The table lists the elastic constant C11, volume per atom, elastic constant C12 and refractive index of 13 crystals with the fluorite structure, calculated with PBE in VASP.

| crystal | C11 (GPa) | volume per atom (Å³) | C12 (GPa) | long-wavelength refractive index |
|---|---|---|---|---|
| TiO2 | 590.4 | 9.420 | 75.9 | 3.180 |
| HfO2 | 563.8 | 10.876 | 96.2 | 2.291 |
| CeO2 | 331.8 | 13.592 | 95.8 | 2.820 |
| MgF2 | 271.3 | 10.320 | 24.8 | 1.448 |
| CdF2 | 163.7 | 13.799 | 60.2 | 1.679 |
| CaF2 | 154.1 | 13.984 | 40.9 | 1.501 |
| SrF2 | 116.0 | 16.808 | 40.2 | 1.489 |
| PbF2 | 103.3 | 17.952 | 49.6 | 1.813 |
| CaCl2 | 86.8 | 25.610 | 15.1 | 1.759 |
| SrCl2 | 66.7 | 29.181 | 17.4 | 1.697 |
| BaCl2 | 51.4 | 33.913 | 18.3 | 1.700 |
| BaBr2 | 44.0 | 38.966 | 14.4 | 1.799 |
| BaI2 | 36.7 | 48.360 | 10.4 | 1.942 |

In general, the elastic constant C11 is lower where the volume per atom is larger. HfO2 and MgF2 are one exception. HfO2 has the larger volume per atom of the two, 10.876 Å³ compared with 10.320 Å³, while its elastic constant C11, 563.8 GPa, is higher than that of MgF2, 271.3 GPa.